## Calculated density of states near the Fermi level and work function of films with (010) faces

Using SIESTA, the density of states near the Fermi level and work function of 10 films with (010) faces were calculated with PBEsol. The results are set out in the table below. Before these calculations, the structures were relaxed with PBE.

```
crystal           crystal structure    film  DOS within 0.2 eV of the Fermi level (states/eV per atom)  work function (eV)
TiNbMo2(010)                   Imm2   8.9 Å                                                       1.11                 4.2
TaNbAsP(010)                   Imm2   5.1 Å                                                       0.93                 4.2
TiW5(010)                      Cmmm   6.7 Å                                                       0.91                 4.8
NbPt2(010)                     Immm   9.9 Å                                                       0.87                 4.4
TiTaSiGe(010)                    Cm   7.1 Å                                                       0.81                 4.1
ZrTiSi2(010)                 Pmc2_1  10.4 Å                                                       0.73                 3.5
PdPtSiGe(010)                P2_1/m   3.6 Å                                                       0.67                 4.8
Al6CoNi3Ru2(010)               Cmmm   6.2 Å                                                       0.53                 4.8
Ru2AsP(010)                  Pmc2_1  12.9 Å                                                       0.52                 4.0
NiPtSi2(010)                 Pmc2_1  11.7 Å                                                       0.50                 4.6
```

Dividing the table into the 3 crystals that contain platinum and those that do not gives mean work function values of 4.6 eV and 4.2 eV respectively. There is no obvious connection here between density of states near the Fermi level and work function.